Table of elastic constant C13 and Poisson's ratio for crystals that contain cobalt

Here are 17 crystals that contain cobalt. For each one we give the elastic constant C13 and Poisson's ratio, calculated with EAM in LAMMPS 22 Jul 2025.

| crystal | C13 (GPa) | Poisson's ratio |
|---|---|---|
| CoPt (NiAs type) | 170.77 | 0.37 |
| Ta2Co (I4/mcm) | 119.59 | 0.36 |
| Fe2CoNi (R-3m) | 76.81 | 0.36 |
| Fe7CoNi5Pt (P4mm) | 134.97 | 0.35 |
| Co5Pd (P-3m1) | 125.83 | 0.35 |
| Co3NiPd4 (R-3m) | 124.82 | 0.35 |
| AlCoAg2 (R-3m) | 92.54 | 0.35 |
| CoAg3 (R-3m) | 77.41 | 0.34 |
| FeCo2Ni (I-4m2) | 147.96 | 0.34 |
| CoNi2Pd (I-4m2) | 138.91 | 0.34 |
| Fe2CoNi2 (I4mm) | 138.78 | 0.34 |
| Co2Ni2Pd (R-3m) | 110.51 | 0.33 |
| Co5Ni2Cu (P3m1) | 96.71 | 0.32 |
| Co2Ni9Pt (P4/mmm) | 161.38 | 0.32 |
| Co2NiCu (R-3m) | 89.47 | 0.32 |
| CoNi2Cu (R-3m) | 86.45 | 0.30 |
| CoNiCu2 (P4mm) | 111.72 | 0.30 |

The elastic constant C13 spans a range from 76.81 GPa for Fe2CoNi to 170.77 GPa for CoPt. Sort the crystals by the Poisson's ratio, and the elastic constant C13 shows no clear pattern.